The values of effective hole mass and lattice parameter a shown here for 6 crystals of space group Pmmm were obtained from calculations with AM05, run in SIESTA 5.4.2.

\begin{tabular}{lrr}
\hline
crystal & hole mass (mₑ) & a (Å) \\
\hline
CsSnI2Cl & 0.4 & 4.5937 \\
CsSnIBrCl & 0.4 & 4.4568 \\
CsSnBr2Cl & 0.4 & 4.3267 \\
Ti2GeSnO8 & 1.7 & 3.0078 \\
SiGeSn2O8 & 1.8 & 3.0452 \\
ZrHfSiGeO8 & 2.3 & 3.0292 \\
\hline
\end{tabular}

On the whole, effective hole mass and lattice parameter a move in opposite directions here: where the effective hole mass is larger, the lattice parameter a is mostly smaller. A departure from this pattern is seen for SiGeSn2O8 and Ti2GeSnO8. Their effective hole masses are 1.8 mₑ and 1.7 mₑ, so SiGeSn2O8 has the larger effective hole mass, but the lattice parameters a are 3.0452 Å and 3.0078 Å, so the lattice parameter a of SiGeSn2O8 is larger. The largest lattice parameter a in the table belongs to CsSnI2Cl (4.5937 Å), the smallest to Ti2GeSnO8 (3.0078 Å).

The calculations describe the crystals as given, but they cannot show whether each one can be made, and some have so far existed only on paper.